## Survey of density of states at the Fermi level, volume per atom and density in crystals of two elements

Here are 6 crystals of two elements with their density of states at the Fermi level, volume per atom and density. Every value was computed with PBE+D3(BJ), and the runs were done in VASP 6.6.1.

```
crystal    structure  DOS at the Fermi level (states/eV per atom)  volume per atom (Å³)  density (g/cm³)
TiCl3          P-31m                                         0.73                 22.38            2.860
SnCl3          P-31m                                         1.27                 27.72            3.371
ZrCl     zinc blende                                         1.60                 23.40            4.494
GaAs       NiAs type                                         0.41                 18.99            6.325
NbTe2       P6_3/mmc                                         1.11                 24.89            7.740
HfCl            R-3m                                         0.23                 21.41            8.298
```

At the top of the range, the volume per atom of SnCl3 is largest, at 27.72 Å³. At the bottom sits GaAs, with 18.99 Å³. Crystals with a higher density of states at the Fermi level mostly have a larger volume per atom as well, though the trend is not strict. An exception to this trend shows up with ZrCl and SnCl3. Although ZrCl has the higher density of states at the Fermi level of the two (1.60 states/eV per atom against 1.27 states/eV per atom), its volume per atom is smaller, at 23.40 Å³ against 27.72 Å³.